## Computed ionisation energy, band gap and electron affinity of selected films that contain oxygen

For 11 films that contain oxygen, the ionisation energy, band gap and electron affinity were calculated with AM05, using SIESTA, and are summarised in the table. Structures relaxed previously with PBEsol were used for these calculations.

```
crystal,crystal structure,film,ionisation energy (eV),band gap (eV),electron affinity (eV)
CdAs2O6(11-20),P-31m,7.3 Å,7.432,1.52,5.912
In2O3(0001),R-3c,9.7 Å,6.522,1.52,4.999
TaNO(001),P2_1/c,7.7 Å,6.669,1.82,4.847
TiO2(101),P4_2/mnm,9.9 Å,6.533,2.11,4.426
HfTiO4(100),P2_1,9.7 Å,7.141,2.35,4.792
Ga2O3(0001),R-3c,4.5 Å,6.128,2.50,3.631
VTlO3(010),Pbcm,21.9 Å,6.708,2.66,4.047
Ba2CaB2O6(100),C2/m,4.2 Å,3.080,2.67,0.409
TaAlO4(010),Pbcn,11.3 Å,6.900,3.23,3.666
Al2O3(11-20),R3m,9.0 Å,6.712,3.34,3.369
ZrO2(010),Pnma,3.4 Å,6.989,4.25,2.736
```

The electron affinity and the band gap tend to move in opposite directions, a larger electron affinity usually being accompanied by a smaller band gap. One departure from this is found for Al2O3(11-20) compared with Ba2CaB2O6(100). The electron affinity is larger for Al2O3(11-20) (3.369 eV against 0.409 eV), but the band gap is larger (3.34 eV against 2.67 eV).